**Crystals of space group P-6m2 that contain fluorine, calculated volume per atom and band gap**

We ran PBEsol calculations in the unnamed code for 13 crystals of space group P-6m2 that contain fluorine. The table shows the resulting volume per atom and band gap. The mean atomic mass is not a calculated result. It follows from the formula.

| crystal | volume per atom (Å³) | band gap (eV) | mean atomic mass (u) |
|---|---|---|---|
| Lu2Cl3F3 | 15.985 | 4.34 | 64.16 |
| RbSrCO3F | 16.364 | 4.24 | 36.01 |
| KSrCO3F | 15.854 | 4.18 | 29.39 |
| Sc2Cl3F3 | 15.478 | 2.04 | 31.66 |
| La2HS2F | 18.176 | 1.79 | 60.32 |
| La2HSeSF | 18.942 | 1.70 | 68.14 |
| La2HSe2F | 19.737 | 1.63 | 75.96 |
| HfGaN2F | 12.069 | 1.56 | 59.05 |
| ScZn2Te3F | 20.637 | 0.00 | 82.50 |
| HfGaAs2F | 20.204 | 0.00 | 83.41 |
| ZrGaP2F | 18.950 | 0.00 | 48.38 |
| HfGaP2F | 18.629 | 0.00 | 65.83 |
| Li2TaNbP2F2 | 13.263 | 0.00 | 48.46 |

Where the volume per atom is larger, the mean atomic mass is usually higher too. An example against the trend: ZrGaP2F has a volume per atom of 18.950 Å³, Lu2Cl3F3 one of 15.985 Å³. The mean atomic mass of ZrGaP2F is 48.38 u, which is lower than 64.16 u for Lu2Cl3F3.

Calculations of this kind do not show whether all of these crystals can be made. Some of them exist only on paper.